## Calculated mean nearest-neighbour distance and ionisation energy of films with (110) faces that contain phosphorus

For 13 films with (110) faces that contain phosphorus we compute the mean nearest-neighbour distance and ionisation energy with PBEsol, using Quantum ESPRESSO, and collect the results in the table below.

| crystal | crystal structure | film | mean nearest-neighbour distance (Å) | ionisation energy (eV) |
|---|---|---|---|---|
| Mg2P2O7(110) | C2/m | 10.0 Å | 1.6256 | 7.4 |
| BP(110) | zinc blende | 6.4 Å | 1.9076 | 5.8 |
| AlP(110) | zinc blende | 5.8 Å | 2.3409 | 5.6 |
| GaP(110) | zinc blende | 3.9 Å | 2.2833 | 5.6 |
| ZnSnP2(110) | I-42d | 4.0 Å | 2.3539 | 5.4 |
| GaInP2(110) | I-42d | 8.0 Å | 2.3825 | 5.3 |
| InP(110) | – | 8 Å, P at the surface | 2.5207 | 5.2 |
| B3AsP2(110) | – | 10 Å, As at the surface | 1.9348 | 5.2 |
| Al2SbP(110) | – | 9 Å, P at the surface | 2.4470 | 5.1 |
| In2AsP(110) | – | 8 Å, As at the surface | 2.5387 | 4.9 |
| B3P2N(110) | – | 10 Å, N at the surface | 1.7653 | 4.9 |
| In2SbP(110) | – | 8 Å, Sb at the surface | 2.5702 | 4.3 |
| YPbPS(110) | P4/mmm | 5.7 Å | 2.7209 | 3.2 |

Among these crystals, Mg2P2O7(110) has the highest ionisation energy, 7.4 eV, and YPbPS(110) the lowest, 3.2 eV. The mean nearest-neighbour distance and the ionisation energy largely run against each other: where the mean nearest-neighbour distance is larger, the ionisation energy is usually lower. ZnSnP2(110) and B3P2N(110) depart from the trend. With a mean nearest-neighbour distance of 2.3539 Å, ZnSnP2(110) exceeds B3P2N(110) (1.7653 Å), yet the ionisation energy of ZnSnP2(110), 5.4 eV, is higher than that of B3P2N(110), 4.9 eV.